Maximum shift of a host atom and outward shift of the neighbours of point defects in crystals that contain oxygen: calculated values

The table lists the maximum shift of a host atom and outward shift of the neighbours of 14 point defects in crystals that contain oxygen, which I calculated with SevenNet-l3i5 in SevenNet 0.13.0.

| crystal | crystal structure | defect | max. shift of a host atom (Å) | mean outward shift of neighbours (Å) |
|---|---|---|---|---|
| MgZn2CdO4 | P3m1 | O vacancy (next to 4 Zn), cell of 31 atoms | 0.32 | -0.1 |
| PdN2O6 | – | O vacancy (site 1 of 3), sheet, cell of 35 atoms | 0.10 | 0.0 |
| ZnO | zinc blende | O vacancy, cell of 31 atoms | 0.20 | -0.2 |
| Hf2TiVO8 | P2/m | V-on-Hf antisite, cell of 24 atoms | 0.19 | -0.1 |
| Hf2TiNbO8 | C2/m | Hf vacancy, cell of 35 atoms | 0.21 | 0.2 |
| CaCuO2 | P4/mmm | Ca-on-Cu antisite, cell of 32 atoms | 0.22 | 0.1 |
| TiSi3O8 | Cmmm | O vacancy (site 2 of 3), cell of 23 atoms | 0.20 | 0.0 |
| ZrO2 | P2_1/c | O vacancy (3-fold site), cell of 23 atoms | 0.12 | 0.0 |
| MgO | R-3m | Mg vacancy, −2.4% biaxial strain in the (111) plane, cell of 31 atoms | 0.07 | 0.1 |
| AlGaO3 | Cm | Ga vacancy (4-fold site), cell of 29 atoms | 0.15 | 0.0 |
| ScFeBi2O6 | R3 | Fe-on-Bi antisite (site 1 of 2), cell of 30 atoms | 0.38 | -0.2 |
| Ba2In2O5 | Ima2 | In vacancy (6-fold site), cell of 35 atoms | 0.36 | 0.2 |
| MgZnO2 | R-3m | O vacancy, −3% biaxial strain in the (0001) plane, cell of 27 atoms | 0.22 | -0.1 |
| GeSn3O8 | R-3 | Sn vacancy, cell of 23 atoms | 0.26 | 0.2 |

The maximum shift of a host atom ranges from 0.07 Å for the Mg vacancy in MgO to 0.38 Å for the Fe-on-Bi antisite in ScFeBi2O6. In this table I see no clear relation between the outward shift of the neighbours and the maximum shift of a host atom.